Calculations with MACE-MPA-0, run in MACE, supply the Poisson's ratio and Debye temperature of the 7 crystals that contain aluminium in the table.

\begin{tabular}{lrrr}
\hline
crystal & structure & Poisson's ratio & elastic Debye temperature (K) \\
\hline
VAlMoGe3 & Cm & 0.214 & 500 \\
Y2ScAlO6 & R-3 & 0.277 & 571 \\
AlGa2Sb2As & Cm & 0.279 & 262 \\
Al2B3As5 & C2 & 0.286 & 393 \\
Al4Te2SeS & Pm & 0.293 & 227 \\
AlGaCu2O4 & P-3m1 & 0.314 & 514 \\
AlCdNi6C2 & P4/mmm & 0.343 & 427 \\
\hline
\end{tabular}

Knowing the Poisson's ratio of a crystal here tells little about its Debye temperature. The Poisson's ratio ranges from 0.214 for VAlMoGe3 to 0.343 for AlCdNi6C2.